### Maximum atomic spin moment, degree of spin polarisation near the Fermi level and density of states near the Fermi level of crystals of space group R3

The table lists maximum atomic spin moment, degree of spin polarisation near the Fermi level and density of states near the Fermi level for 11 crystals of space group R3, calculated with PBEsol in VASP 6.6.1. All crystal structures had been relaxed with PBE before these calculations.

```
crystal     max. spin moment of an atom (μB)  degree of spin polarisation (%)  DOS within 0.2 eV of the Fermi level (states/eV per atom)
TaV2MoSe6                               1.59                             58.0                                                      0.635
Mn3FeGe4                                2.09                             51.5                                                      0.552
Sc2FeRuO6                               3.61                             44.4                                                      0.584
TaV2MoS6                                1.36                             47.4                                                      0.628
Mn3CrGe4                                2.05                             21.6                                                      0.754
TiFe2BiO6                               3.61                             19.4                                                      0.784
VAl2BiO6                                1.85                            100.0                                                      0.546
Mn3CoSi4                                0.62                             17.0                                                      0.696
TiRu2BiO6                               0.52                             69.9                                                      0.520
Co3RuSi3Ge                              0.29                             47.2                                                      0.598
TaV2MoO6                                1.40                             73.3                                                      0.422
```

Moving down the group, as in TaV2MoO6 1.40 μB, TaV2MoS6 1.36 μB, TaV2MoSe6 1.59 μB, the maximum atomic spin moment does not follow a single direction. No pattern connecting density of states near the Fermi level and maximum atomic spin moment emerges from this table. Mean maximum atomic spin moment: 3.10 μB for the 3 crystals that contain iron, 1.21 μB for the remaining ones.